# Films with (110) faces, calculated surface energy and mean nearest-neighbour distance

For 15 films with (110) faces, we calculated the surface energy and mean nearest-neighbour distance with PET-MAD-S 1.6, using UPET 0.3.1. The results are collected in the table below.

| crystal | crystal structure | film | surface energy (J/m²) | mean nearest-neighbour distance (Å) |
|---|---|---|---|---|
| TiNbGe4(110) | F222 | 8.7 Å | 1.91 | 2.5869 |
| ThGe2(110) | I4_1/amd | 7.1 Å | 0.82 | 2.7325 |
| K(110) | bcc | 18.7 Å | 0.11 | 4.6001 |
| CdSe(110) | zinc blende | 6.5 Å | 0.40 | 2.6024 |
| SrF2(110) | fluorite | 16.3 Å | 0.67 | 2.4654 |
| NaSi2N3(110) | Cmc2_1 | 9.5 Å | 1.55 | 1.8015 |
| Li(110) | bcc | 12.1 Å | 0.49 | 2.9660 |
| Ag2O3(110) | Fdd2 | 4.0 Å | 1.57 | 1.9895 |
| Sn4PbTe4Se(110) | I4mm | 9.6 Å | 0.24 | 2.9613 |
| MoSi2(110) | I4/mmm | 6.8 Å | 2.20 | 2.5296 |
| GaSb(110) | zinc blende | 11.0 Å | 0.57 | 2.6416 |
| CdTe(110) | zinc blende | 18.4 Å | 0.29 | 2.8072 |
| CsTlICl(110) | P4mm | 14.1 Å | 0.10 | 3.1578 |
| ZrTaC2(110) | P4/mmm | 6.9 Å | 1.69 | 2.2336 |
| TiTaNbC3(110) | I4mm | 6.7 Å | 1.72 | 2.1411 |

Of all entries, K(110) has the largest mean nearest-neighbour distance (4.6001 Å), while NaSi2N3(110) has the smallest (1.8015 Å). As a rule, the surface energy tends to be lower where the mean nearest-neighbour distance is larger. Against the tendency, the surface energy of MoSi2(110) is higher than that of NaSi2N3(110) (2.20 J/m² against 1.55 J/m²), even though MoSi2(110) has the larger mean nearest-neighbour distance (2.5296 Å against 1.8015 Å). The mean nearest-neighbour distance barely separates TiNbGe4(110) and CdSe(110), at 2.5869 Å and 2.6024 Å. The surface energy does: 1.91 J/m² against 0.40 J/m².